Density and lattice parameter a across crystals of the CsCl type

We now look at 9 crystals of the CsCl type. Their density and lattice parameter a, as given below, come from PBE+SOC calculations carried out in the unnamed plane-wave code. The mean atomic mass follows from the formula and does not depend on the calculations.

| crystal | density (g/cm³) | a (Å) | mean atomic mass (u) |
|---|---|---|---|
| RbBr | 3.7 | 4.19 | 83 |
| CsBr | 4.2 | 4.39 | 106 |
| CaIn | 4.4 | 3.89 | 77 |
| SrCd | 5.0 | 4.05 | 100 |
| TlBr | 7.2 | 4.04 | 142 |
| RuSi | 8.4 | 2.94 | 65 |
| CuPd | 10.3 | 3.01 | 85 |
| ZrOs | 13.2 | 3.29 | 141 |
| OsSi | 14.0 | 2.96 | 109 |

The lattice parameter a ranges from 2.94 Å for RuSi up to 4.39 Å for CsBr. There is a general tendency for the lattice parameter a to be smaller in crystals whose density is higher. An exception appears with ZrOs and RuSi. The lattice parameter a of ZrOs is larger (3.29 Å, against 2.94 Å for RuSi), even though ZrOs has the higher density (13.2 g/cm³, against 8.4 g/cm³). If we separate out the 3 crystals that contain bromine, their lattice parameter a averages 4.21 Å. For the rest, the average is 3.36 Å.